Crystals of space group P4/mmm that contain platinum: calculated densities of states near the Fermi level

For 9 crystals of space group P4/mmm that contain platinum, the densities of states near the Fermi level were calculated with r2SCAN in VASP. The results are given in the following table. The mean atomic mass is included for reference. It is determined by the formula, not by the calculations.

```
crystal,mean atomic mass (u),DOS within 0.2 eV of the Fermi level (states/eV per atom)
Ta2PtW,185.20,0.76
Pt5Rh,179.72,1.71
PtRhW6,175.13,0.83
CuPt2W,159.39,0.43
HgPtTeSe,150.56,0.48
Pt4SiGe,146.84,0.25
Al3Cu2Pt,67.19,0.25
Al5Ni4Pt,56.48,0.40
Al6CuPt,52.56,0.34
```

A mean density of states near the Fermi level of 0.33 states/eV per atom is obtained for the 3 crystals that contain aluminium, against 0.74 states/eV per atom for all others. In general, crystals with a higher density of states near the Fermi level also have a higher mean atomic mass, although the relation is not strict. One exception is Al5Ni4Pt, compared with Pt4SiGe. Although the density of states near the Fermi level of Al5Ni4Pt is higher (0.40 states/eV per atom against 0.25 states/eV per atom), its mean atomic mass (56.48 u) is lower than that of Pt4SiGe (146.84 u).